# Results for elemental crystals: density and volume per atom

In the table, calculated values of the density and volume per atom are given for 12 elemental crystals. The calculations were performed with VASP at the PBE+SOC level.

| crystal | density (g/cm³) | volume per atom (Å³) |
|---|---|---|
| Na (bcc) | 1.0 | 36.96 |
| Mg (bcc) | 1.8 | 22.94 |
| C (diamond) | 3.5 | 5.70 |
| As (diamond) | 4.4 | 28.56 |
| Ti (bcc) | 4.6 | 17.19 |
| As (Pm-3m) | 6.1 | 20.37 |
| Sb (Pm-3m) | 6.7 | 30.06 |
| Ni (bcc) | 8.9 | 10.98 |
| Pb (Pm-3m) | 9.9 | 34.88 |
| Ag (fcc) | 10.1 | 17.72 |
| Tl (bcc) | 11.0 | 30.85 |
| Au (Pm-3m) | 15.9 | 20.54 |

Among the crystals listed, the density is highest for Au, at 15.9 g/cm³, and lowest for Na, at 1.0 g/cm³. From the values obtained, no clear connection between the volume per atom and the density is found. Density is obtained as the mean atomic mass divided by the volume per atom. With the mass in u and the volume in Å³, the quotient is multiplied by 1.6605 to give g/cm³.